The following table gives electron affinity, ionisation energy and minimum direct gap for 10 films with (110) faces that contain oxygen. The values were obtained from PBE+D3(BJ) calculations performed with VASP 6.6.1. The geometries were not optimised in these runs but taken from relaxations performed with PBE.

| crystal | crystal structure | film | electron affinity (eV) | ionisation energy (eV) | minimum direct gap (eV) |
|---|---|---|---|---|---|
| CaO(110) | rock salt | 6.8 Å | 1.47 | 3.704 | 2.2 |
| LaSO(110) | Cmce | 5.4 Å | 1.96 | 4.100 | 2.2 |
| MgO(110) | rock salt | 4.5 Å | 3.23 | 4.448 | 1.2 |
| NaAgO(110) | half-Heusler | 4.0 Å | 4.08 | 4.794 | 1.5 |
| Na2HgO2(110) | I4/mmm | 9.8 Å | 2.88 | 4.795 | 2.0 |
| Si4SeO7(110) | – | 12 Å, Se at the surface | 3.89 | 6.557 | 2.7 |
| Ge2N2O(110) | Imm2 | 11.8 Å | 5.13 | 6.816 | 1.9 |
| Si4SO7(110) | – | 12 Å, S at the surface | 4.03 | 7.110 | 3.1 |
| SnSiO4(110) | I4_1/amd | 7.0 Å | 6.17 | 7.848 | 1.7 |
| SiO2(110) | rutile | 6.0 Å | 4.04 | 8.125 | 4.1 |

Crystals with a larger electron affinity tend to have a higher ionisation energy as well. The tendency does not hold for NaAgO(110) and Si4SeO7(110). Although NaAgO(110) has a larger electron affinity (4.08 eV, against 3.89 eV for Si4SeO7(110)), its ionisation energy of 4.794 eV is lower than the 6.557 eV of Si4SeO7(110). Of all entries, the ionisation energy is highest for SiO2(110), at 8.125 eV, and lowest for CaO(110), at 3.704 eV.